For 6 films that contain arsenic, the band gap and mean nearest-neighbour distance given below were calculated with optB88-vdW using CP2K 2026.2.

| crystal | crystal structure | film | band gap (eV) | mean nearest-neighbour distance (Å) |
|---|---|---|---|---|
| SrPd2As2(100) | I4/mmm | 6.5 Å | 0.000 | 2.662 |
| AuSnAs(100) | C2 | 10.0 Å | 0.000 | 2.599 |
| ZnSnAs2(110) | I-42d | 6.2 Å | 0.274 | 2.546 |
| Al4SbAs2P(010) | Cm | 10.2 Å | 0.962 | 2.444 |
| Nb2AsP(010) | Imm2 | 5.1 Å | 0.000 | 2.539 |
| AlGaAsN(11-20) | P3m1 | 3.6 Å | 2.133 | 1.968 |

The mean nearest-neighbour distance ranges from 1.968 Å for AlGaAsN(11-20) to 2.662 Å for SrPd2As2(100). Crystals with a larger band gap generally have a smaller mean nearest-neighbour distance. ZnSnAs2(110) departs from this: its band gap is larger than that of Nb2AsP(010) (0.274 eV against 0.000 eV), yet its mean nearest-neighbour distance is larger (2.546 Å against 2.539 Å).